The workflow computed density, transverse speed of sound and volume per atom for 9 crystals that contain hafnium. It used LDA as the method and GPAW 26.7.0 as the program. The results are collected in the following table. The mean atomic mass is fixed by the composition. The calculations play no part in it.

```
crystal       structure  mean atomic mass (u)  density (g/cm³)  transverse speed of sound (km/s)  volume per atom (Å³)
HfPt          CsCl type                186.79           17.801                             1.312                 17.42
HfNiGe     half-Heusler                103.27           10.899                             2.959                 15.73
ZrHfGe2O8           I-4                 45.25            7.452                             3.638                 10.08
HfCu          CsCl type                121.02           12.724                             1.601                 15.79
HfZnCu2         Heusler                 92.74           11.308                             2.094                 13.62
HfC           rock salt                 95.25           13.179                             3.871                 12.00
Zr3HfO8            C222                 48.35            5.870                             2.612                 13.68
HfNbN2           P4/mmm                 74.85           11.634                             3.764                 10.68
HfO2           fluorite                 70.16           11.212                             3.346                 10.39
```

The transverse speed of sound is highest for HfC (3.871 km/s) and lowest for HfPt (1.312 km/s). Sorting by volume per atom gives a rough picture of the transverse speed of sound. Crystals with a larger volume per atom mostly have a lower transverse speed of sound. The tendency does not hold for every pair. For HfNiGe, the volume per atom is larger than for HfZnCu2 (15.73 Å³ and 13.62 Å³), but the transverse speed of sound is higher (2.959 km/s and 2.094 km/s). Compare HfNiGe with HfCu. Their volume per atom values, 15.73 Å³ and 15.79 Å³, are nearly the same. Their transverse speed of sound values, 2.959 km/s and 1.601 km/s, are clearly different.